# Table of longitudinal speed of sound, Debye temperature and bulk modulus for crystals of three elements

The table below lists 10 crystals of three elements with their longitudinal speed of sound, Debye temperature and bulk modulus, all calculated with PBEsol in the unnamed plane-wave code.

```
crystal	structure	longitudinal speed of sound (km/s)	elastic Debye temperature (K)	bulk modulus (GPa)
TiNb2C3	P-3m1	9.15	826.0	302
Al3InO6	R-3	8.23	721.6	182
TiAl4Mo	Amm2	6.77	479.1	133
NaLi2C3	Imm2	6.05	451.1	31
TaCuO3	R-3c	5.91	378.2	237
TaCo2Ir	P4/mmm	5.69	456.9	298
NiIrSi2	Pmc2_1	5.61	401.6	204
TiCu4Ir	F-43m	5.24	376.1	206
ZnSnTe2	Cm	3.31	193.5	46
Pb2TeSe	Pmmm	3.21	193.2	49
```

For the Debye temperature, the range runs from 193.2 K for Pb2TeSe up to 826.0 K for TiNb2C3. The longitudinal speed of sound and the Debye temperature mostly move together here. A crystal with a higher longitudinal speed of sound usually also has a higher Debye temperature. One exception is NaLi2C3 compared with TaCo2Ir: NaLi2C3 has the higher longitudinal speed of sound of the two (6.05 km/s against 5.69 km/s), yet its Debye temperature is lower (451.1 K against 456.9 K).